We ran PBEsol calculations in the unnamed code for 7 crystals that contain silicon, and the table gives their transverse speed of sound and elastic constant C12.

| crystal | transverse speed of sound (km/s) | C12 (GPa) |
|---|---|---|
| SiSn6O8 (F-43m) | 2.005 | 33 |
| Si3Ge6SnPb2 (P31m) | 2.337 | 44 |
| HfSiC2 (P6_3mc) | 2.771 | 98 |
| TiTaSi (P-62m) | 3.277 | 121 |
| MoSi2C3 (P3m1) | 5.165 | 133 |
| ZrNi6Si4 (P-6m2) | 3.522 | 161 |
| TaNi6Si4 (P-6m2) | 3.192 | 172 |

Of all entries, TaNi6Si4 has the highest elastic constant C12 (172 GPa) and SiSn6O8 the lowest elastic constant C12 (33 GPa). Crystals with a higher transverse speed of sound mostly have a higher elastic constant C12 as well. An exception appears with MoSi2C3 (transverse speed of sound 5.165 km/s, elastic constant C12 133 GPa) and TaNi6Si4 (transverse speed of sound 3.192 km/s, elastic constant C12 172 GPa): the crystal with the higher transverse speed of sound, MoSi2C3, has the lower elastic constant C12.